VASP 6.6.1 calculations at the PBEsol level provide the mean nearest-neighbour distance and density of states near the Fermi level listed here for 7 crystals that contain niobium.

```
crystal     structure  mean nearest-neighbour distance (Å)  DOS within 0.2 eV of the Fermi level (states/eV per atom)
Nb3In          P4/mmm                                 2.85                                                       0.63
Ti2NbMoSi4       Pmm2                                 2.59                                                       0.50
Nb2W2Si3Ge       Pmm2                                 2.56                                                       0.53
TiNbVMoSi4       Pmm2                                 2.56                                                       0.55
TaNbWP3            Cm                                 2.48                                                       0.36
TaNbS5           I4mm                                 2.31                                                       0.44
Ta4NbC5          C2/m                                 2.21                                                       0.32
```

The table shows a tendency for a higher density of states near the Fermi level to go along with a larger mean nearest-neighbour distance. Compared with Ti2NbMoSi4, TiNbVMoSi4 has the higher density of states near the Fermi level (0.55 states/eV per atom against 0.50 states/eV per atom), yet its mean nearest-neighbour distance, at 2.56 Å against 2.59 Å, is smaller. The largest mean nearest-neighbour distance in the table belongs to Nb3In (2.85 Å), the smallest to Ta4NbC5 (2.21 Å).